Here we look at 7 crystals of space group P4/mmm. Their volume per atom and density were calculated in VASP 6.6.1 with PBE, and the table below shows the results. Only the mean atomic mass stands apart here, as it is obtained from the formula and not from the calculations.

| crystal | volume per atom (Å³) | mean atomic mass (u) | density (g/cm³) |
|---|---|---|---|
| LiBe | 11.02 | 7.98 | 1.2 |
| YBe | 19.94 | 48.96 | 4.1 |
| BaMoC2 | 24.29 | 64.33 | 4.4 |
| PdSn2Se5 | 35.34 | 92.34 | 4.3 |
| BeAu2S2 | 25.11 | 93.41 | 6.2 |
| GaSb5P | 40.74 | 101.36 | 4.1 |
| Ta3Ag | 17.91 | 162.68 | 15.1 |

- As a rule, though not without exceptions, the crystals whose mean atomic mass is higher are also those whose density is higher.
- Contrary to this tendency, GaSb5P has a higher mean atomic mass than BaMoC2 (101.36 u against 64.33 u), while its density is lower (4.1 g/cm³ against 4.4 g/cm³).
- Although the atoms of GaSb5P are heavier, it is the less dense of the two, because they take up more room: 40.74 Å³ per atom against 24.29 Å³ for BaMoC2. Since density is the mean atomic mass divided by the volume per atom, this larger volume accounts for the result.
- The density is highest for Ta3Ag, at 15.1 g/cm³, and lowest for LiBe, at 1.2 g/cm³.